For 7 crystals of space group P-4m2 that contain selenium, the lattice parameter a and density were calculated with PBE+D3(BJ). The program used was GPAW. The table below shows the results.

```
crystal,a (Å),density (g/cm³)
Hg2TeSe,4.51,7.820
Pb2TeSe,5.02,5.922
Cd2TeSe,4.46,5.728
InCuSe2,4.12,5.718
Zn2TeSe,4.16,5.543
Zn2SeS,3.90,4.797
VGaSe2S2,3.53,4.017
```

- The highest density in the table belongs to Hg2TeSe (7.820 g/cm³), and the lowest to VGaSe2S2 (4.017 g/cm³).
- Crystals with a higher density mostly have a larger lattice parameter a as well. This is a tendency, not a strict rule.
- The tendency does not hold for Hg2TeSe and Pb2TeSe. For Hg2TeSe, the density is 7.820 g/cm³ and the lattice parameter a is 4.51 Å. For Pb2TeSe, they are 5.922 g/cm³ and 5.02 Å. So Hg2TeSe has the higher density but the smaller lattice parameter a.
- The mean density is 6.253 g/cm³ for the 4 crystals that contain tellurium and 4.844 g/cm³ for the crystals that do not.